**A computational survey of elastic constant C12 and volume per atom in crystals that contain zinc**

The elastic constant C12 and volume per atom of 12 crystals that contain zinc were determined by PET-MAD-S 1.6 calculations in UPET and are presented below.

| crystal | structure | C12 (GPa) | volume per atom (Å³) |
|---|---|---|---|
| Mg2ZnHgTe4 | R3m | 28 | 32.825 |
| ZnCd2Br4F2 | I4/mmm | 23 | 29.821 |
| ZnPbSeS | R3m | 31 | 28.303 |
| Mg3ZnSe4 | P-43m | 43 | 25.414 |
| Zn3CdSe4 | P-43m | 46 | 24.171 |
| ZnSe2 | Pa-3 | 47 | 20.832 |
| Zn6AsP3 | R-3m | 55 | 18.460 |
| ZnAgP | half-Heusler | 70 | 17.515 |
| HfZn2AuPd4 | R-3m | 133 | 15.668 |
| LiZnP | half-Heusler | 35 | 15.512 |
| NbZn2 | cubic Laves | 70 | 14.798 |
| TiVZn6 | P4/mmm | 84 | 13.983 |

Of all entries, HfZn2AuPd4 shows the highest elastic constant C12, 133 GPa, whereas the elastic constant C12 of ZnCd2Br4F2, 23 GPa, is the lowest. The data indicate an inverse tendency: where the volume per atom is larger, the elastic constant C12 is mostly lower. A counterexample is given by ZnSe2 and LiZnP. With a volume per atom of 20.832 Å³, ZnSe2 exceeds LiZnP (15.512 Å³) in this respect, but its elastic constant C12, 47 GPa, is higher than the 35 GPa found for LiZnP. The volume per atom of HfZn2AuPd4 (15.668 Å³) is close to that of LiZnP (15.512 Å³), whereas their elastic constant C12 values, 133 GPa and 35 GPa, are distinctly different.